Table of formation energy, mean nearest-neighbour distance and density for crystals that contain lead

Using UPET 0.3.1 with PET-MAD-S 1.6, we computed formation energy, mean nearest-neighbour distance and density for 12 crystals that contain lead. The values follow. The mean atomic mass is not a calculated result but follows from the formula.

```
crystal,formation energy (eV/atom),mean atomic mass (u),mean nearest-neighbour distance (Å),density (g/cm³)
Cs2PbClF6 (Fm-3m),-2.199,62.25,2.415,4.6
CaAl4PbTe8 (P422),-0.746,98.29,2.748,5.1
Zn2PbSeS2 (P3m1),-0.734,80.18,2.455,5.3
Ge7SnPb4 (Cm),0.206,121.33,2.631,6.7
BaPb (Cmcm),-0.808,172.26,3.416,6.8
VSnPbC (Pmm2),0.576,97.22,2.236,7.0
GePb (wurtzite),0.249,139.91,2.754,7.2
SnPb4Te2SeS2 (Imm2),-0.531,134.58,3.025,7.4
Pb2SbBr (P4/mmm),-0.329,154.02,3.156,7.7
BaPb2 (Pnma),-0.612,183.91,3.274,7.9
GePb2C (Cm),0.899,124.76,2.437,8.5
Lu6ZnPbC2 (P4/mmm),-0.603,134.64,2.540,10.7
```

BaPb shows the largest mean nearest-neighbour distance here (3.416 Å), while VSnPbC shows the smallest (2.236 Å). A larger mean nearest-neighbour distance mostly goes with a higher mean atomic mass. An exception: CaAl4PbTe8 has the larger mean nearest-neighbour distance (2.748 Å against 2.437 Å for GePb2C) but a lower mean atomic mass (98.29 u against 124.76 u). The mean nearest-neighbour distance of Cs2PbClF6 (2.415 Å) is close to that of GePb2C (2.437 Å), while the mean atomic masses differ clearly (62.25 u and 124.76 u).